With PBEsol in Quantum ESPRESSO 7.5, the surface energy, band gap and work function were calculated for 9 films with (11-20) faces. The results are listed in the table.

\begin{tabular}{lrrrrr}
\hline
crystal & crystal structure & film & surface energy (J/m²) & band gap (eV) & work function (eV) \\
\hline
ZnCuSe2(11-20) & R3m & 7.8 Å & 0.48 & 0.0 & 5.557 \\
CdNiHg2Pb2(11-20) & R-3m & 9.3 Å & 0.55 & 0.0 & 4.107 \\
Li5Mg(11-20) & P-6m2 & 9.2 Å & 0.57 & 0.0 & 2.996 \\
Bi3Se2S(11-20) & P-3m1 & 4.5 Å & 0.33 & 0.0 & 3.656 \\
Sc2V(11-20) & P-6m2 & 9.4 Å & 1.58 & 0.0 & 3.782 \\
BaZrPI(11-20) & R3m & 8.1 Å & 0.58 & 0.0 & 2.278 \\
MoN(11-20) & WC type & 7.1 Å & 2.30 & 0.0 & 4.392 \\
ZrHfCN(11-20) & R3m & 9.7 Å & 3.40 & 0.0 & 3.285 \\
TiCuO2(11-20) & R-3m & 7.3 Å & 1.12 & 0.0 & 3.191 \\
\hline
\end{tabular}

The surface energy ranges from 0.33 J/m² for Bi3Se2S(11-20) to 3.40 J/m² for ZrHfCN(11-20). The work function and the surface energy are not related in any clear way here.